The table below gives the band gap, formation energy and lattice parameter a of 6 crystals with the spinel structure, calculated with PBEsol in ABINIT.

```
crystal	band gap (eV)	formation energy (eV/atom)	a (Å)
In2CdO4	1.0	-1.49	9.1971
Sc2ZnSe4	0.0	-1.40	10.9026
MgSc2Se4	1.0	-1.57	11.0966
ZnIn2O4	1.3	-1.55	8.9249
Ga2CdO4	1.8	-1.72	8.6173
ZnGa2O4	2.6	-1.86	8.3356
```

In the table, MgSc2Se4 has the largest lattice parameter a and ZnGa2O4 the smallest lattice parameter a, with values of 11.0966 Å and 8.3356 Å respectively. The lattice parameter a and the band gap tend to move in opposite directions: crystals with a larger lattice parameter a mostly show a smaller band gap. This does not hold for MgSc2Se4 and Sc2ZnSe4. The lattice parameter a of MgSc2Se4 is larger, at 11.0966 Å against 10.9026 Å, but its band gap is larger, at 1.0 eV against 0.0 eV.